Densities of states near the Fermi level for a set of crystals of three elements

The table lists the densities of states near the Fermi level of 7 crystals of three elements, calculated with PBEsol in FLEUR. The calculations used structures relaxed at the PBE level. Unlike the other columns, the mean atomic mass follows from the chemical formula rather than from calculation.

| crystal | mean atomic mass (u) | DOS within 0.2 eV of the Fermi level (states/eV per atom) |
|---|---|---|
| Ti3NbN4 (P4/mmm) | 36.6 | 0.426 |
| YCo2Si2 (I4/mmm) | 52.6 | 0.583 |
| TiTaAl4 (Amm2) | 56.1 | 0.428 |
| HfCo2Si2 (I4/mmm) | 70.5 | 0.529 |
| Zn2TeSe (P-6m2) | 84.3 | 0.229 |
| NbMoTe3 (P2_1/m) | 114.3 | 0.554 |
| AuSn2Sb (P-3m1) | 139.0 | 0.478 |

No clear relation between density of states near the Fermi level and mean atomic mass is apparent in this set. Among the listed crystals, density of states near the Fermi level is highest for YCo2Si2 (0.583 states/eV per atom) and lowest for Zn2TeSe (0.229 states/eV per atom).